The table lists 14 films with (11-20) faces with their band gap and ionisation energy, calculated with PBE in CP2K 2026.2.

```
crystal,crystal structure,film,band gap (eV),ionisation energy (eV)
Zr2Rh2BiSb(11-20),R3m,9.0 Å,0.23,4.0
ZnCd3Te2Se2(11-20),P3m1,4.4 Å,2.45,5.7
InAlSb2(11-20),R3m,11.4 Å,0.63,4.7
In2CS(11-20),R3m,5.8 Å,0.39,4.8
CdS(11-20),NiAs type,7.6 Å,1.53,6.3
ScAlN2(11-20),P3m1,10.0 Å,2.25,4.2
Ca2HN(11-20),P-3m1,3.5 Å,0.58,1.5
Al2CS(11-20),P3m1,3.5 Å,1.82,5.1
Al3Ga2Sb5(11-20),R3m,8.8 Å,0.76,4.8
GaAlP2(11-20),R3m,7.8 Å,1.37,5.6
ScAlO3(11-20),R-3,5.1 Å,3.21,6.3
MgSiN2(11-20),P3m1,9.3 Å,1.67,4.8
MgZnO2(11-20),R-3m,9.1 Å,1.05,5.0
SiGe2Sn(11-20),P3m1,"4.2 Å, H-capped",2.47,5.1
```

The band gap and the ionisation energy tend to rise together: a larger band gap usually means a higher ionisation energy. The tendency does not hold for ScAlN2(11-20) and MgZnO2(11-20). Although ScAlN2(11-20) has the larger band gap, 2.25 eV compared with 1.05 eV, its ionisation energy of 4.2 eV is lower than the 5.0 eV of MgZnO2(11-20). SiGe2Sn(11-20) and CdS(11-20) form a further exception: SiGe2Sn(11-20) has the larger band gap (2.47 eV against 1.53 eV), yet its ionisation energy of 5.1 eV is lower than the 6.3 eV of CdS(11-20).